Minimum direct gap, density, formation energy and mean nearest-neighbour distance of crystals of space group I-42m

The following table reports the minimum direct gap, density, formation energy and mean nearest-neighbour distance of 16 crystals of space group I-42m. All values were computed at the PBEsol level with GPAW.

```
crystal	minimum direct gap (eV)	density (g/cm³)	formation energy (eV/atom)	mean nearest-neighbour distance (Å)
LaYSc2O6	3.3	5.5	-3.510	2.12
BaSrHf2O6	3.9	8.0	-3.399	2.21
LuYAl2O6	3.8	6.9	-3.316	1.96
NaLaHf2O6	4.1	7.7	-3.262	2.16
SrCaTi2O6	2.2	4.6	-3.219	2.06
SrHfAl2O6	3.2	6.8	-3.070	1.98
KYTi2O6	2.1	4.7	-3.059	2.06
BaHfAl2O6	3.3	7.2	-2.957	2.02
NaTi2BiO6	2.2	6.2	-2.454	2.05
ZrHf2SnS8	1.1	5.6	-1.181	2.48
ZrZnCu2S4	1.1	4.4	-0.813	2.31
Al4SeCN2	0.4	3.6	-0.728	2.00
ZnIn2Se4	0.8	5.5	-0.565	2.50
Na2CdSnTe4	0.4	5.5	-0.494	2.95
ZnCu2SiSe4	0.4	5.3	-0.381	2.35
NbCu3Se4	0.3	5.8	-0.310	2.39
```

The highest density in the table is that of BaSrHf2O6, at 8.0 g/cm³, whereas Al4SeCN2, at 3.6 g/cm³, has the lowest. The density tends to be higher where the minimum direct gap is larger, although the trend is not strict. An exception is SrCaTi2O6: its minimum direct gap (2.2 eV) is larger than that of NbCu3Se4 (0.3 eV), yet its density (4.6 g/cm³) is lower than that of NbCu3Se4 (5.8 g/cm³). The 5 crystals that contain hafnium have a mean density of 7.1 g/cm³, compared with 5.3 g/cm³ for the remainder.